This table covers band gap and mean nearest-neighbour distance for 9 crystals of space group Cm. The numbers come from calculations. They were run in Quantum ESPRESSO 7.5 with PBEsol. The atomic mass column needs no calculation. The formula fixes it.

\begin{tabular}{lrrr}
\hline
crystal & mean atomic mass (u) & band gap (eV) & mean nearest-neighbour distance (Å) \\
\hline
AlIn3Sb4 & 107.3 & 0.000 & 2.74 \\
Nb5Se3S & 81.5 & 0.000 & 2.56 \\
AlGaSbAs & 73.3 & 0.000 & 2.51 \\
Cd3HgTe4 & 131.0 & 0.201 & 2.82 \\
Al3GaSb4 & 79.7 & 0.742 & 2.65 \\
Mg4TeS3 & 40.1 & 1.819 & 2.49 \\
CaVAsO6 & 29.1 & 2.256 & 1.77 \\
Ca4TeSe3 & 65.6 & 2.498 & 2.84 \\
Zr2SnPb3O9 & 71.1 & 2.983 & 2.11 \\
\hline
\end{tabular}

Group the crystals by whether they contain antimony. The 3 that do average 0.247 eV in band gap. The others average 1.626 eV. A larger band gap mostly goes with a lower mean atomic mass. The link is not strict. Not every pair fits. Cd3HgTe4 has the larger band gap, 0.201 eV compared with 0.000 eV for Nb5Se3S. Its mean atomic mass, 131.0 u, is higher than the 81.5 u of Nb5Se3S.